**Crystals of space group I-4m2 compared by band gaps**

For 8 crystals of space group I-4m2 we tabulate the band gaps. These are computed results, obtained with LDA using FLEUR. Structural relaxation was carried out earlier with PBEsol and not repeated for these calculations. The mean atomic mass is simply read off from the formula of each crystal, not obtained from the calculations.

| crystal | mean atomic mass (u) | band gap (eV) |
|---|---|---|
| Zr2HfTiN4 | 58.10 | 0.000 |
| ZrHfSe4 | 97.60 | 0.000 |
| GdYSi4 | 59.75 | 0.000 |
| AlGa2As3 | 65.20 | 0.682 |
| Zn3TeSe2 | 80.28 | 0.858 |
| Al2GaAs3 | 58.08 | 1.103 |
| Al2GaP3 | 36.10 | 1.452 |
| Al2GaN3 | 27.62 | 3.185 |

The mean atomic mass and the band gap tend to move in opposite directions: a higher mean atomic mass mostly goes with a smaller band gap. Compare Zn3TeSe2 with Zr2HfTiN4. The mean atomic mass is 80.28 u for Zn3TeSe2 and 58.10 u for Zr2HfTiN4, so Zn3TeSe2 has the higher mean atomic mass, but its band gap is larger: 0.858 eV against 0.000 eV. The series Al2GaN3 3.185 eV, Al2GaP3 1.452 eV, Al2GaAs3 1.103 eV replaces one element by the next one down its group, and the band gap drops each time. The mean band gap is 1.605 eV among the 4 crystals that contain gallium and 0.214 eV among those that do not.